Debye temperature, elastic constant C44 and entropy at 298 K of crystals that contain palladium

Each row of the table is one of 9 crystals that contain palladium, and the columns give the Debye temperature, elastic constant C44 and entropy at 298 K. These values were obtained by calculation with PET-OMAD-S in UPET.

| crystal | structure | elastic Debye temperature (K) | C44 (GPa) | entropy at 298 K (J/(K·mol of atoms)) |
|---|---|---|---|---|
| Be5Pd | F-43m | 798.07 | 117.6 | 14 |
| AlPd | P2_13 | 401.05 | 62.3 | 29 |
| ZrPd2Si2 | I4/mmm | 372.53 | 71.5 | 29 |
| HfPdSi | half-Heusler | 302.08 | 67.4 | 31 |
| YPd3 | Cu3Au type | 309.78 | 70.3 | 38 |
| SrPd5 | P6/mmm | 303.71 | 58.9 | 38 |
| PdTe2 | CdI2 type | 211.82 | 30.6 | 42 |
| PdTe | NiAs type | 197.09 | 24.5 | 44 |
| Hg2Pd | P4/mmm | 170.68 | 32.7 | 50 |

As a rough rule, crystals with a higher entropy at 298 K tend to have a lower elastic constant C44. YPd3 and AlPd run against this tendency. YPd3 has the higher entropy at 298 K of the two (38 J/(K·mol of atoms) and 29 J/(K·mol of atoms)), while its elastic constant C44 is higher (70.3 GPa and 62.3 GPa).